Collected here are 10 crystals of space group C222 together with their mean nearest-neighbour distances, as calculated in SevenNet with SevenNet-l3i5. The mean atomic mass in the table is not a result of the calculations but follows directly from the formula. The calculations treat all candidates alike, but they do not show whether each can be made, and some of these crystals are purely hypothetical.

| crystal | mean nearest-neighbour distance (Å) | mean atomic mass (u) |
|---|---|---|
| NiPdSn8 | 2.7540 | 111.5 |
| ZrHfNb2O8 | 2.0639 | 48.6 |
| HfSi4Ge6Sn | 2.4564 | 70.4 |
| SnC2O6 | 1.4471 | 26.5 |
| ZrHfGe2O8 | 1.9540 | 45.2 |
| HfTi2O6 | 1.8373 | 41.1 |
| Ta3Si4Ge2 | 2.5829 | 88.9 |
| Ti2GeO6 | 1.7833 | 29.4 |
| AlPd2Ge | 2.5642 | 78.1 |
| Sr2NiCu3As4 | 2.6028 | 72.4 |

Crystals with a higher mean atomic mass tend to have a larger mean nearest-neighbour distance as well. Ta3Si4Ge2 and Sr2NiCu3As4 provide a counterexample. The mean atomic mass of Ta3Si4Ge2 is higher (88.9 u against 72.4 u), but the mean nearest-neighbour distance of Ta3Si4Ge2 is smaller (2.5829 Å against 2.6028 Å). The mean nearest-neighbour distance ranges from 1.4471 Å for SnC2O6 up to 2.7540 Å for NiPdSn8.